**Net spin moment per atom and density of crystals of space group R3c**

Net spin moment per atom and density, calculated with PBEsol in GPAW, for 7 crystals of space group R3c. Values are below.

| crystal | net moment per atom (μB) | density (g/cm³) |
|---|---|---|
| TiAlO3 | 0.20 | 4.3 |
| TiVO3 | 0.00 | 4.9 |
| TiFeO3 | 0.80 | 5.0 |
| VMnO3 | 1.19 | 5.1 |
| MnFeO3 | 1.40 | 5.5 |
| MnGeO3 | 1.00 | 5.8 |
| CrSnO3 | 0.00 | 6.6 |

No clear link between net spin moment per atom and density in this table. Average density: 4.7 g/cm³ over the 3 crystals that contain titanium, 5.8 g/cm³ over all others. For density, CrSnO3 is at the top with 6.6 g/cm³ and TiAlO3 at the bottom with 4.3 g/cm³.